Net spin moment per atom, band gap on the k-point mesh and formation energy of crystals of space group Pnnm

Below are 17 crystals of space group Pnnm. The net spin moment per atom, band gap on the k-point mesh and formation energy in the table come from PBE+U calculations run in VASP. Zero stands for any gap under 0.1 eV.

| crystal | net moment per atom (μB) | gap on the k-point mesh (eV) | formation energy (eV/atom) |
|---|---|---|---|
| Cs2Ni6O7 | 0.000 | 1.78 | -1.084 |
| GdZrBi4 | 1.192 | 0.00 | -0.415 |
| Na2CrCuF6 | 0.300 | 1.39 | -2.683 |
| GdFe2Ru2Ge2 | 0.534 | 0.00 | -0.348 |
| Li2Gd3Au7Sn2 | 1.564 | 0.00 | -0.584 |
| K3ScCo2O6 | 0.000 | 1.56 | -2.016 |
| Gd3Au7Pt4 | 1.539 | 0.00 | -0.563 |
| K3YNi2O6 | 0.000 | 1.60 | -1.787 |
| EuRe4Ge2 | 0.983 | 0.00 | -0.114 |
| MgNi2B2O6 | 0.000 | 4.21 | -2.333 |
| Gd3Pt8Sn3 | 1.540 | 0.00 | -0.817 |
| Rb2Co6O7 | 0.000 | 1.64 | -1.304 |
| Gd3Ag2P4 | 2.346 | 0.00 | -0.913 |
| Rb2Fe6O7 | 0.000 | 1.47 | -1.461 |
| K3MnB2O6 | 0.333 | 1.39 | -2.373 |
| Rb2Ni6O7 | 0.000 | 1.65 | -1.118 |
| Li4MnB2O6 | 0.385 | 3.48 | -2.543 |

The formation energy and the band gap on the k-point mesh tend to move in opposite directions in this table. An exception to this is Cs2Ni6O7 compared with Na2CrCuF6. Its formation energy is higher (-1.084 eV/atom against -2.683 eV/atom), and still its band gap on the k-point mesh (1.78 eV) is larger than that of Na2CrCuF6 (1.39 eV). Compare MgNi2B2O6 and K3MnB2O6: almost equal in formation energy (-2.333 eV/atom vs. -2.373 eV/atom), yet the band gap on the k-point mesh differs clearly (4.21 eV vs. 1.39 eV). The extremes of the formation energy are EuRe4Ge2 at -0.114 eV/atom and Na2CrCuF6 at -2.683 eV/atom.